# Crystals that contain gallium compared by band gap and mean nearest-neighbour distance

Calculations with r2SCAN in the unnamed code give the band gap and mean nearest-neighbour distance shown here. The set holds 16 crystals that contain gallium. Mean atomic mass needs no calculation. The formula alone gives it.

\begin{tabular}{lrrrr}
\hline
crystal & structure & band gap (eV) & mean atomic mass (u) & mean nearest-neighbour distance (Å) \\
\hline
Ga3InO6 & R-3 & 2.82 & 42.00 & 1.9537 \\
AlGa2Ag3S6 & P31m & 1.47 & 56.87 & 2.4217 \\
Sc4GaInN6 & Cmmm & 0.87 & 37.37 & 2.2022 \\
Ga3InAs4 & Amm2 & 0.40 & 77.96 & 2.4762 \\
Ga2SbP & P3m1 & 0.00 & 73.05 & 2.4427 \\
La2GaNiSb4 & P-4m2 & 0.00 & 111.66 & 2.9597 \\
GaSe & P6\_3/mmc & 0.00 & 74.35 & 2.6632 \\
LiGa2Rh & Heusler & 0.00 & 62.32 & 2.6012 \\
LiGa3 & Cu3Au type & 0.00 & 54.03 & 2.8289 \\
Ga2AgAs2 & Cmmm & 0.00 & 79.43 & 2.6718 \\
AlGa3AsN3 & P3m1 & 0.00 & 44.14 & 1.9877 \\
GaCu3N & Pm-3m & 0.00 & 54.87 & 2.1321 \\
GaAg3 & R-3m & 0.00 & 98.33 & 2.8768 \\
Sr6GaBiO2 & P4/mmm & 0.00 & 83.64 & 2.7631 \\
Ga2Co3GeSn & C2/c & 0.00 & 72.51 & 2.4251 \\
Ga2HgSn & Cm & 0.00 & 114.69 & 2.7744 \\
\hline
\end{tabular}

Look at mean atomic mass and mean nearest-neighbour distance side by side. A higher mean atomic mass usually comes with a larger mean nearest-neighbour distance. Ga3InAs4 goes against this. Its mean atomic mass is higher than that of LiGa3, 77.96 u against 54.03 u. Yet its mean nearest-neighbour distance is smaller: 2.4762 Å against 2.8289 Å.